**Crystals that contain iodine: shear modulus, formation energy and longitudinal speed of sound from calculation**

For 13 crystals that contain iodine, the shear modulus, formation energy and longitudinal speed of sound were calculated with PBE in Quantum ESPRESSO 7.5, and the table gathers the results.

```
crystal           shear modulus (GPa)  formation energy (eV/atom)  longitudinal speed of sound (km/s)
Cs2Rb2PI (R-3m)                     3                     -0.6716                                 2.0
CsRbSnI6 (F-43m)                    3                     -1.0353                                 1.7
K2ReI6 (Fm-3m)                      4                     -0.7565                                 1.8
Rb2WI6 (Fm-3m)                      4                     -0.7951                                 1.7
CsTlI2 (P-3m1)                      4                     -1.2074                                 1.9
Na4HI3 (Pm-3m)                      9                     -0.9699                                 3.0
K4IF3 (Pm-3m)                      10                     -2.1738                                 3.6
Na4H3I (Pm-3m)                     12                     -0.2797                                 4.1
LiI (rock salt)                    12                     -1.3013                                 3.0
Ca3PI3 (Pm-3m)                     20                     -1.4964                                 3.9
NaLaAsI (P4/mmm)                   22                     -1.2664                                 3.8
NaLaPI (P4/mmm)                    23                     -1.2415                                 4.1
Cd4P6ICl (C2)                      24                     -0.3291                                 4.0
```

Averaged over the 3 crystals that contain rubidium, the shear modulus comes to 3 GPa. For the others it is 14 GPa. In most rows, shear modulus and longitudinal speed of sound move together: a higher shear modulus usually comes with a higher longitudinal speed of sound. Rb2WI6 and Cs2Rb2PI do not fit the pattern. The shear modulus of Rb2WI6, 4 GPa, is higher than that of Cs2Rb2PI, 3 GPa, but its longitudinal speed of sound is lower: 1.7 km/s versus 2.0 km/s.